## Table of volume per atom, shear modulus, elastic constant C33 and lattice parameter c for crystals of space group P4/mmm that contain nitrogen

The table lists the volume per atom, shear modulus, elastic constant C33 and lattice parameter c of 15 crystals of space group P4/mmm that contain nitrogen. All values were calculated with PBE in CP2K 2026.2. Not every crystal here is known to be makeable. Some exist only on paper. Calculations like these cannot settle that.

```json
[
  {"crystal": "K2CaIN", "volume per atom (Å³)": 31.551, "shear modulus (GPa)": 14.2, "C33 (GPa)": 88.32, "c (Å)": 4.6226},
  {"crystal": "CaAg2IN", "volume per atom (Å³)": 20.838, "shear modulus (GPa)": 22.7, "C33 (GPa)": 89.08, "c (Å)": 5.0355},
  {"crystal": "GaInN2", "volume per atom (Å³)": 11.762, "shear modulus (GPa)": 103.3, "C33 (GPa)": 264.93, "c (Å)": 4.5404},
  {"crystal": "Sc2InBiN4", "volume per atom (Å³)": 13.496, "shear modulus (GPa)": 94.6, "C33 (GPa)": 266.67, "c (Å)": 4.7863},
  {"crystal": "ScInN2", "volume per atom (Å³)": 12.401, "shear modulus (GPa)": 111.8, "C33 (GPa)": 275.01, "c (Å)": 4.6644},
  {"crystal": "InAlN2", "volume per atom (Å³)": 11.146, "shear modulus (GPa)": 127.2, "C33 (GPa)": 305.64, "c (Å)": 4.4640},
  {"crystal": "YSc2InN4", "volume per atom (Å³)": 12.861, "shear modulus (GPa)": 120.5, "C33 (GPa)": 310.37, "c (Å)": 4.6918},
  {"crystal": "ZrSiCN", "volume per atom (Å³)": 11.241, "shear modulus (GPa)": 149.8, "C33 (GPa)": 312.99, "c (Å)": 4.7562},
  {"crystal": "ScBN2", "volume per atom (Å³)": 9.377, "shear modulus (GPa)": 126.1, "C33 (GPa)": 333.69, "c (Å)": 4.2210},
  {"crystal": "YScN2", "volume per atom (Å³)": 13.265, "shear modulus (GPa)": 132.4, "C33 (GPa)": 345.27, "c (Å)": 4.7236},
  {"crystal": "ScAlN2", "volume per atom (Å³)": 10.179, "shear modulus (GPa)": 169.2, "C33 (GPa)": 371.28, "c (Å)": 4.3461},
  {"crystal": "ZrTiN2", "volume per atom (Å³)": 11.093, "shear modulus (GPa)": 164.9, "C33 (GPa)": 552.20, "c (Å)": 4.4482},
  {"crystal": "HfNbCN", "volume per atom (Å³)": 11.422, "shear modulus (GPa)": 182.2, "C33 (GPa)": 555.99, "c (Å)": 4.5420},
  {"crystal": "HfNbN2", "volume per atom (Å³)": 11.251, "shear modulus (GPa)": 143.5, "C33 (GPa)": 598.04, "c (Å)": 4.4946},
  {"crystal": "TaNbCN", "volume per atom (Å³)": 10.914, "shear modulus (GPa)": 183.5, "C33 (GPa)": 681.78, "c (Å)": 4.4506}
]
```

The elastic constant C33 ranges from 88.32 GPa for K2CaIN to 681.78 GPa for TaNbCN. In most pairs of crystals, the one with the higher elastic constant C33 also has the higher shear modulus. HfNbN2 and ScAlN2 break the tendency. With 598.04 GPa, the elastic constant C33 of HfNbN2 is higher than the 371.28 GPa of ScAlN2. Its shear modulus, 143.5 GPa, is lower than the 169.2 GPa of ScAlN2. Split the table in two. The 3 crystals that contain niobium average 611.94 GPa in elastic constant C33. The others average 292.95 GPa.